# Calculated defect formation energy, maximum shift of a host atom and outward shift of the neighbours of point defects in crystals that contain silicon

The table lists defect formation energy, maximum shift of a host atom and outward shift of the neighbours for 12 point defects in crystals that contain silicon, calculated with MACE-MPA-0 in MACE 0.3.16.

```
crystal   crystal structure                                                                                      defect  defect formation energy (eV)  max. shift of a host atom (Å)  mean outward shift of neighbours (Å)
TiSi4C5                  Cm                                            C-on-Si antisite (site 4 of 4), cell of 30 atoms                         3.874                          0.293                                -0.257
Si4Ge3                  R3m                                                  Si vacancy (site 6 of 8), cell of 41 atoms                         2.501                          1.955                                -0.531
YScSi2O7                 C2                                                   O vacancy (site 3 of 4), cell of 32 atoms                         5.972                          0.370                                -0.342
In2Si2O7               C2/m                                                   O vacancy (site 2 of 3), cell of 32 atoms                         5.482                          0.335                                -0.334
Si5Ge                  P3m1                                          Ge-on-Si antisite (site 4 of 10), cell of 48 atoms                        -0.032                          0.045                                 0.043
SiO2                  I-42d                         Si vacancy, +1% biaxial strain in the (001) plane, cell of 23 atoms                         7.250                          0.275                                 0.032
Co3NiSi8             I4/mmm                                           Si-on-Co antisite (site 2 of 2), cell of 24 atoms                         3.192                          0.116                                 0.106
Ti2SiGe                P2/m                                                                Ti vacancy, cell of 23 atoms                         1.424                          0.137                                -0.060
Si13Ge3                  Pm                                         Ge-on-Si antisite (site 12 of 13), cell of 32 atoms                        -0.012                          0.033                                 0.031
Si3Ge2C                P3m1                                                  Ge vacancy (site 2 of 2), cell of 23 atoms                         1.234                          0.447                                -0.346
TaSiC2                 P3m1  C-on-Si antisite (site 1 of 2), +1.5% biaxial strain in the (0001) plane, cell of 32 atoms                         4.647                          0.235                                -0.220
W2MoSi6                C222                             W-on-Si antisite (next to 3 Mo, 5 Si and 2 W), cell of 36 atoms                         2.338                          0.056                                 0.020
```

Broadly, a crystal with a larger maximum shift of a host atom has a smaller outward shift of the neighbours. One case against the tendency is the Si-on-Co antisite in Co3NiSi8 versus the Ge-on-Si antisite in Si13Ge3: maximum shift of a host atom 0.116 Å against 0.033 Å, but outward shift of the neighbours 0.106 Å against 0.031 Å, so the outward shift of the neighbours of the Si-on-Co antisite in Co3NiSi8 is larger. In a further exception, the maximum shift of a host atom of the Si vacancy in SiO2 is larger than that of the Ti vacancy in Ti2SiGe, 0.275 Å against 0.137 Å, while its outward shift of the neighbours is larger, 0.032 Å against -0.060 Å. The Si-on-Co antisite in Co3NiSi8 shows the largest outward shift of the neighbours here (0.106 Å), while the Si vacancy in Si4Ge3 shows the smallest (-0.531 Å). Neutral defects only. Atoms are exchanged with the pure elements.